### A table of formation energy, band gap and effective hole mass for crystals that contain lead

The table below lists the formation energy, band gap and effective hole mass of 10 crystals that contain lead, calculated with PBE in SIESTA 5.4.2. The formula alone determines the mean atomic mass, so that column is not a result of the calculations.

| crystal | mean atomic mass (u) | formation energy (eV/atom) | band gap (eV) | hole mass (mₑ) |
|---|---|---|---|---|
| Ti2SnPbO6 (R-3) | 51.76 | -2.214 | 2.125 | 2.0 |
| Ca2Hf3PbO9 (P4/mmm) | 64.45 | -3.072 | 2.809 | 1.7 |
| Si4GePbN8 (R3m) | 36.02 | -0.342 | 0.807 | 1.0 |
| ZnPb4Te3S2 (Cm) | 134.11 | -0.411 | 0.863 | 0.9 |
| ZrSn2Pb3O9 (Cmm2) | 72.95 | -1.723 | 2.007 | 0.8 |
| Na2TiPbO4 (I-4m2) | 45.63 | -1.886 | 0.727 | 0.8 |
| Li2Mg2Pb2O5 (P-3m1) | 50.63 | -1.717 | 0.363 | 0.8 |
| YTaPb2O6 (Amm2) | 78.03 | -2.355 | 2.817 | 0.8 |
| ZrSnPb2O6 (Pmm2) | 72.03 | -2.017 | 2.007 | 0.7 |
| HfTiPb2O6 (Amm2) | 73.68 | -2.556 | 2.344 | 0.6 |

- As a rule, the higher the formation energy, the smaller the band gap, though not without exceptions.
- Li2Mg2Pb2O5 and Si4GePbN8 break the rule: Si4GePbN8 has a higher formation energy (-0.342 eV/atom against -1.717 eV/atom) and still a larger band gap (0.807 eV against 0.363 eV).
- Likewise, ZnPb4Te3S2 has a higher formation energy than Na2TiPbO4 (-0.411 eV/atom and -1.886 eV/atom), while its band gap is larger (0.863 eV and 0.727 eV).
- Compare ZrSn2Pb3O9 and Li2Mg2Pb2O5: the formation energy is almost equal (-1.723 eV/atom against -1.717 eV/atom), while the band gap is 2.007 eV against 0.363 eV.
- YTaPb2O6 has the largest band gap, 2.817 eV, and Li2Mg2Pb2O5 the smallest, 0.363 eV.